For 8 crystals of space group R3 that contain oxygen we computed the net spin moment per atom and band gap with r2SCAN in the unnamed plane-wave code, and the results are collected in the table. Before these calculations, the structures had already been relaxed with PBEsol. The mean atomic mass in the table is not a result of the calculations but follows directly from the formula.

| crystal | mean atomic mass (u) | net moment per atom (μB) | band gap (eV) |
|---|---|---|---|
| La2TiBiO6 | 63 | 0.100 | 1.0 |
| InNi2SbO6 | 45 | 0.000 | 1.1 |
| LaSc2RuO6 | 43 | 0.100 | 0.0 |
| Mn2FeCuO6 | 33 | 0.100 | 0.2 |
| Cr2FeCoO6 | 31 | 1.100 | 0.6 |
| Ti2CoNiO6 | 31 | 0.500 | 1.3 |
| ScCrFeCoO6 | 31 | 0.800 | 1.0 |
| TiV3O6 | 30 | 0.151 | 0.0 |

Sorted from the largest net spin moment per atom to the smallest net spin moment per atom, the list starts with Cr2FeCoO6 at 1.100 μB and ends with InNi2SbO6 at 0.000 μB. Most crystals with a higher mean atomic mass show a smaller net spin moment per atom, but this holds as a tendency rather than a rule. An example that breaks the trend is Cr2FeCoO6, which has a higher mean atomic mass than TiV3O6 (31 u and 30 u) but a net spin moment per atom that is larger (1.100 μB and 0.151 μB). For the 3 crystals that contain cobalt, the net spin moment per atom averages 0.800 μB, compared with 0.090 μB for all the others.